**The product of resistivity and mean free path, longitudinal speed of sound, Drude plasma energy and shear modulus of selected crystals that contain titanium, as calculated**

The table below collects the product of resistivity and mean free path, longitudinal speed of sound, Drude plasma energy and shear modulus for 10 crystals that contain titanium. Every value comes from a PBEsol calculation carried out in the unnamed plane-wave code.

| crystal | structure | resistivity × mean free path (×10⁻¹⁶ Ω m²) | longitudinal speed of sound (km/s) | Drude plasma energy (eV) | shear modulus (GPa) |
|---|---|---|---|---|---|
| TiAlCuW | F-43m | 18.365 | 4.9 | 2.53 | 42 |
| TiMo2CN2 | P-6m2 | 18.371 | 9.2 | 2.83 | 238 |
| TiWSi4 | F222 | 19.292 | 7.2 | 3.47 | 134 |
| Ti2AlPt | P3m1 | 13.751 | 5.3 | 3.58 | 63 |
| TiTaAlRu | P4mm | 9.016 | 5.1 | 4.14 | 65 |
| Ti2NiMo | P4/mmm | 9.210 | 5.7 | 4.51 | 49 |
| ZrTiVN3 | Imm2 | 7.884 | 8.6 | 5.43 | 149 |
| TiAlC2 | R-3m | 8.465 | 9.3 | 5.69 | 100 |
| TiTaNbC3 | I4mm | 8.752 | 8.1 | 6.46 | 224 |
| ZrTiNbN3 | Imm2 | 7.021 | 8.4 | 7.34 | 162 |

Across the table, crystals with a higher shear modulus tend to have a higher longitudinal speed of sound as well, although the trend is not strict. One departure from this trend is TiTaNbC3: its shear modulus of 224 GPa is higher than that of TiAlC2 (100 GPa), yet its longitudinal speed of sound, 8.1 km/s, is lower than the 9.3 km/s of TiAlC2. Another case of this kind involves TiTaAlRu and Ti2NiMo. With 65 GPa, the shear modulus of TiTaAlRu is higher than the 49 GPa found for Ti2NiMo, and yet the longitudinal speed of sound of TiTaAlRu (5.1 km/s) is lower than that of Ti2NiMo (5.7 km/s). Splitting the table into the 3 crystals that contain carbon and all others gives mean longitudinal speeds of sound of 8.9 km/s and 6.5 km/s, respectively.